Computed mean nearest-neighbour distance and energy above the bulk across single layers

The values below are mean nearest-neighbour distance and energy above the bulk of 12 single layers, computed with PBE+D3(BJ) as implemented in VASP 6.6.1.

| crystal | mean nearest-neighbour distance (Å) | energy above the bulk (J/m²) |
|---|---|---|
| NiBBiN | 1.8825 | 0.881 |
| ZnSn2O3 | 2.1065 | 0.335 |
| Mg2SiSe6S | 2.3342 | 0.331 |
| ZrTiI2N2 | 2.3386 | 0.300 |
| Zn2PI | 2.4078 | 0.323 |
| W2MoSeS5 | 2.4200 | 0.548 |
| Ga3In3Se4S2 | 2.5092 | 0.300 |
| Hf3SeS5 | 2.5537 | 0.394 |
| TaWSe4 | 2.5572 | 0.604 |
| HfSn2SeS5 | 2.5677 | 0.336 |
| Hf2Sn2Se3S5 | 2.5808 | 0.363 |
| ZrPtTeSe3 | 2.5864 | 0.450 |

Of all entries, ZrPtTeSe3 has the largest mean nearest-neighbour distance, 2.5864 Å, and NiBBiN the smallest, 1.8825 Å. No clear tendency links the energy above the bulk of these crystals to their mean nearest-neighbour distance. Almost the same energy above the bulk (0.335 J/m² for ZnSn2O3, 0.336 J/m² for HfSn2SeS5) goes with a clearly different mean nearest-neighbour distance (2.1065 Å against 2.5677 Å).